## Calculated densities of states near the Fermi level for crystals of space group Pmm2 that contain bismuth

This table gives 6 crystals of space group Pmm2 that contain bismuth with their densities of states near the Fermi level, calculated in GPAW with PBEsol. Geometries come from an earlier relaxation with PBE. The mean atomic mass is fixed by the formula and is not a result of the runs.

```
crystal    mean atomic mass (u)  DOS within 0.2 eV of the Fermi level (states/eV per atom)
CuAuSnBi                    147                                                       0.41
CuPdSnBi                    124                                                       0.47
KNb2BiO6                     53                                                       0.36
Cu3Ag3Bi2                   117                                                       0.39
InCu6Bi                      88                                                       0.30
AlGaBiN                      80                                                       0.40
```

Crystals with a higher mean atomic mass mostly have a higher density of states near the Fermi level, with some exceptions. Compare CuAuSnBi and CuPdSnBi. CuAuSnBi has a higher mean atomic mass (147 u vs 124 u), but its density of states near the Fermi level is lower: 0.41 states/eV per atom vs 0.47 states/eV per atom. Density of states near the Fermi level is highest for CuPdSnBi (0.47 states/eV per atom) and lowest for InCu6Bi (0.30 states/eV per atom).